The table lists the density, volume per atom and minimum optical phonon frequency of 13 crystals of two elements. All values were calculated with r2SCAN in VASP 6.6.1.

```
crystal   structure  density (g/cm³)  volume per atom (Å³)  min. optical phonon at Γ (cm⁻¹)
ZrH2       fluorite            5.604                 9.209                             1037
LuC2         I4/mmm            8.611                12.792                              318
NiB       NiAs type            6.870                 8.400                              202
SiC           P-3m1            3.127                10.647                              167
NiAs2      fluorite            7.038                16.401                              156
NbRe           Cmmm           14.383                16.112                              153
AlPd3    Cu3Au type            9.883                14.544                              123
Co2Rh     CdI2 type           10.093                12.108                              104
NiSe      NiAs type            7.525                15.189                              101
MgSi           Cmcm            2.351                18.499                               95
InCd3    Cu3Au type            8.276                22.676                               56
Mg2Ge          Pnma            3.385                19.828                               56
In3Sn        I4/mmm            7.212                26.660                               35
```

Of all crystals listed, ZrH2 has the highest minimum optical phonon frequency (1037 cm⁻¹). In3Sn has the lowest minimum optical phonon frequency (35 cm⁻¹). Crystals with a larger volume per atom tend to have a lower minimum optical phonon frequency. The trend is not strict. Compare NiAs2 with Co2Rh. The volume per atom is 16.401 Å³ for NiAs2 and 12.108 Å³ for Co2Rh. The minimum optical phonon frequency, however, is 156 cm⁻¹ for NiAs2 and 104 cm⁻¹ for Co2Rh, so that of NiAs2 is higher.